The 10 point defects in crystals that contain tin in the table below are compared by their density of states near the Fermi level, distance to the site's neighbours and change in volume per atom, which were computed with the unnamed plane-wave code at the HSE06 level.

| crystal | crystal structure | defect | DOS within 0.4 eV of the Fermi level (states/eV per atom) | mean distance to neighbours (Å) | change in volume (%) |
|---|---|---|---|---|---|
| AuSn | NiAs type | Na-doped, cell of 32 atoms | 0.30 | 2.9922 | -0.29 |
| CuSn2Sb3 | Cc | Bi-doped, cell of 36 atoms | 0.12 | 2.9870 | 0.93 |
| Ti5Sn3 | P6_3/mcm | Al-doped, cell of 32 atoms | 0.50 | 2.8324 | -0.87 |
| Sn5Se7 | C2/m | 10% Bi | 0.18 | 2.7879 | 0.29 |
| Nb3Sn | Pm-3n | Sb-doped, cell of 32 atoms | 0.93 | 2.9365 | -0.18 |
| V3Sn | Pm-3n | 8.33% Mo | 0.75 | 2.8609 | 0.76 |
| NiCuPd4Sn2 | Pmmm | 6.25% Pt | 0.30 | 2.7772 | 0.02 |
| CoCuSn4 | P4/mmm | Ni-doped, cell of 24 atoms | 0.33 | 2.6864 | -1.50 |
| CuSn | NiAs type | Ni-doped, cell of 32 atoms | 0.25 | 2.6081 | -1.00 |
| Y3SnC | Pm-3m | S-doped, cell of 35 atoms | 0.42 | 2.5899 | 2.13 |

The two ends of the range of change in volume per atom are S-doped Y3SnC, with the largest change in volume per atom of 2.13 %, and Ni-doped CoCuSn4, with the smallest change in volume per atom of -1.50 %. In this table, the distance to the site's neighbours and the change in volume per atom do not seem to be related in any clear way.